Crystals that contain oxygen compared by volume per atom and bulk modulus

This table covers 14 crystals that contain oxygen. For each, it gives the volume per atom and bulk modulus, calculated with LDA in the unnamed plane-wave code. LDA usually gives volumes slightly smaller than measured. Densities are therefore slightly too high. These calculations do not show whether all of these crystals can be made. Some exist only on paper.

| crystal | volume per atom (Å³) | bulk modulus (GPa) |
|---|---|---|
| V4FeCuO12 (P-1) | 11.9 | 40.14 |
| LiNO3 (R-3c) | 8.7 | 57.11 |
| NaLiTaNbO6 (R3) | 10.9 | 123.29 |
| Sc2SeO2 (I-4m2) | 15.4 | 132.23 |
| CO2 (P4_12_12) | 7.3 | 145.24 |
| LaScTaNbO8 (C2) | 11.8 | 167.21 |
| SrSn2PbO6 (P4/mmm) | 13.1 | 175.20 |
| BaSrHf2O6 (Fm-3m) | 13.7 | 183.75 |
| MgTiO3 (R-3) | 9.9 | 187.53 |
| YScAl2O6 (R3) | 10.2 | 198.17 |
| TiO2 (I4_1/amd) | 11.0 | 203.87 |
| ScAlO3 (P6_3/mmc) | 10.0 | 219.83 |
| HfSiGe2O8 (C2/m) | 9.5 | 255.68 |
| NbO2 (Pa-3) | 10.4 | 287.38 |

The bulk modulus does not follow the volume per atom in any clear way here. For volume per atom, Sc2SeO2 stands at the top with 15.4 Å³. CO2 stands at the bottom with 7.3 Å³.